Calculated values of formation energy, effective electron mass and band gap across crystals of space group P2/m

The table below lists the calculated formation energy, effective electron mass and band gap of 11 crystals of space group P2/m. All values were obtained with PBEsol in VASP.

| crystal | formation energy (eV/atom) | electron mass (mₑ) | band gap (eV) |
|---|---|---|---|
| ScTlSeS | -1.309 | 0.82 | 0.31 |
| OsAsP | -0.377 | 0.79 | 0.60 |
| NaCu7O4 | -0.524 | 1.88 | 0.72 |
| Sc4AlGa2InN8 | -1.142 | 0.39 | 0.76 |
| Li4LaNbN4 | -0.936 | 0.51 | 0.93 |
| HfCd4SiO8 | -1.928 | 0.21 | 1.15 |
| ScGaInBN4 | -0.555 | 0.32 | 1.34 |
| SiGeSn2O8 | -1.948 | 0.23 | 1.43 |
| Mg6SO5 | -2.434 | 0.31 | 1.92 |
| Ca4SnPbO8 | -2.463 | 0.42 | 2.03 |
| Mg4GeSnO8 | -2.366 | 0.31 | 3.09 |

As a rule, though not without exceptions, a larger effective electron mass goes along with a smaller band gap in this set. The trend does not hold for Ca4SnPbO8 and HfCd4SiO8. Although the effective electron mass of Ca4SnPbO8, 0.42 mₑ, is larger than that of HfCd4SiO8, 0.21 mₑ, its band gap is larger, at 2.03 eV against 1.15 eV.

Calculations with PBEsol generally underestimate band gaps compared with measured ones. Whether all of these crystals can be made is not something these calculations reveal, and some of them have so far existed only on paper.